# Calculated density of states near the Fermi level and surface energy of films with (11-20) faces

The table lists density of states near the Fermi level and surface energy for 9 films with (11-20) faces. All values were obtained from r2SCAN calculations in GPAW.

| crystal | crystal structure | film | DOS within 0.2 eV of the Fermi level (states/eV per atom) | surface energy (J/m²) |
|---|---|---|---|---|
| BaRu2O6(11-20) | P-31m | 7.9 Å | 0.409 | 0.7 |
| PtRu(11-20) | WC type | 4.1 Å | 1.677 | 2.4 |
| Cu2Ag(11-20) | P-3m1 | 5.4 Å | 0.389 | 1.3 |
| AlCu(11-20) | WC type | 5.5 Å | 0.458 | 1.3 |
| TiNbC2(11-20) | R-3m | 4.6 Å | 0.523 | 3.7 |
| LiMoC2(11-20) | R-3m | 4.6 Å | 0.479 | 1.6 |
| GePb3C2(11-20) | P3m1 | 3.9 Å | 0.244 | 0.3 |
| HfNbC2(11-20) | P-6m2 | 9.6 Å | 0.602 | 3.5 |
| CdSn2As2(11-20) | R-3m | 4.0 Å | 0.419 | 0.5 |

- Among all entries, PtRu(11-20) has the highest density of states near the Fermi level at 1.677 states/eV per atom, while GePb3C2(11-20) has the lowest at 0.244 states/eV per atom.
- In general, density of states near the Fermi level and surface energy rise together in this set.
- For PtRu(11-20) and TiNbC2(11-20), the trend is reversed: 1.677 states/eV per atom against 0.523 states/eV per atom in density of states near the Fermi level, but 2.4 J/m² against 3.7 J/m² in surface energy, so the surface energy of PtRu(11-20) is lower.